For 7 crystals of space group I4/m, the table gives the lattice parameter a and density calculated with MEAM in LAMMPS 22 Jul 2025. Unlike the other columns, the mean atomic mass comes directly from the formula.

```
crystal  mean atomic mass (u)   a (Å)  density (g/cm³)
Al4Ni                    33.3  6.1167            3.847
Cu4Pd                    72.1  8.1021           10.021
Fe4Co                    56.5  6.3762            8.044
CoNi4                    58.7  5.5776            8.886
Ni4W                     83.7  5.7274           11.928
Al4Pt                    60.6  6.3382            6.663
Pd4Mo                   104.3  6.1689           11.695
```

For this set of crystals, density and lattice parameter a vary without any clear connection. The largest lattice parameter a in the table belongs to Cu4Pd (8.1021 Å), the smallest to CoNi4 (5.5776 Å).